Crystals that contain antimony: calculated mean nearest-neighbour distance, maximum zone-centre phonon frequency without LO shift and minimum optical phonon frequency

Below are 11 crystals that contain antimony. For each one, unnamed-code calculations at the PBEsol level give the mean nearest-neighbour distance, maximum zone-centre phonon frequency without LO shift and minimum optical phonon frequency shown.

| crystal | mean nearest-neighbour distance (Å) | max. phonon at Γ, no LO shift (cm⁻¹) | min. optical phonon at Γ (cm⁻¹) |
|---|---|---|---|
| SrPtSb (P-6m2) | 2.8777 | 191.62 | 74.7 |
| AlGaSbP (P3m1) | 2.4386 | 379.35 | 60.3 |
| Cu3SbSe4 (I-42m) | 2.4046 | 207.92 | 58.6 |
| InAu2SnSb (P3m1) | 2.7996 | 141.24 | 49.5 |
| Al6Sb3As2P (Pm) | 2.4853 | 392.73 | 47.9 |
| Ga4SbAs2P (Cm) | 2.4240 | 345.52 | 45.6 |
| AlInSbAs (P3m1) | 2.5582 | 335.22 | 40.5 |
| AlIn3Sb3N (R3m) | 2.3260 | 598.89 | 35.0 |
| Ga6SbAs4P (P3m1) | 2.4471 | 343.66 | 33.6 |
| Al5Ga2Sb2As5 (R3m) | 2.4861 | 369.46 | 32.4 |
| Ga4In3Sb7 (R3m) | 2.6933 | 207.53 | 22.2 |

SrPtSb has the largest mean nearest-neighbour distance in the table, 2.8777 Å, and AlIn3Sb3N has the smallest, 2.3260 Å. Sort the table by maximum zone-centre phonon frequency without LO shift, and the mean nearest-neighbour distance mostly decreases along it. Al6Sb3As2P does not fit this tendency: its maximum zone-centre phonon frequency without LO shift is higher than that of Cu3SbSe4 (392.73 cm⁻¹ against 207.92 cm⁻¹), yet its mean nearest-neighbour distance is larger, 2.4853 Å against 2.4046 Å.